## Table of density of states near the Fermi level and work function for films with (110) faces

Each row is one of 10 films with (110) faces. The columns hold the density of states near the Fermi level and work function. We calculated them in VASP with LDA. We did not relax the structures with the same method. That step was done with PBEsol.

```
crystal           crystal structure                     film  DOS within 0.2 eV of the Fermi level (states/eV per atom)  work function (eV)
Pd(110)                         fcc                   21.9 Å                                                       2.16                 5.2
Al2CoRu(110)                 P4/mmm                    6.2 Å                                                       1.06                 5.1
Fe2PdPt(110)                   Pmmm                    4.3 Å                                                       1.03                 5.3
LaNi2SiGe(110)                 I4mm                    4.1 Å                                                       0.76                 4.1
Ti3Fe2Ru(110)                     –  12 Å, Ru at the surface                                                       0.65                 5.0
Al5Ni2IrRu2(110)               P4mm                    8.4 Å                                                       0.62                 5.0
TiTaSi4(110)                      –   8 Å, Si at the surface                                                       0.55                 4.5
TiNbSi4(110)                   F222                    8.3 Å                                                       0.49                 4.5
LiPd2Ge(110)                Heusler                    6.4 Å                                                       0.46                 4.3
LuH2(110)                  fluorite                    8.8 Å                                                       0.24                 2.3
```

Of all crystals here, Fe2PdPt(110) has the largest work function: 5.3 eV. LuH2(110) has the smallest work function: 2.3 eV. Compare the density of states near the Fermi level with the work function. On the whole, a higher density of states near the Fermi level comes with a larger work function. LaNi2SiGe(110) and TiTaSi4(110) break the pattern. LaNi2SiGe(110) has the higher density of states near the Fermi level, at 0.76 states/eV per atom against 0.55 states/eV per atom. Its work function, 4.1 eV, is smaller than the 4.5 eV of TiTaSi4(110).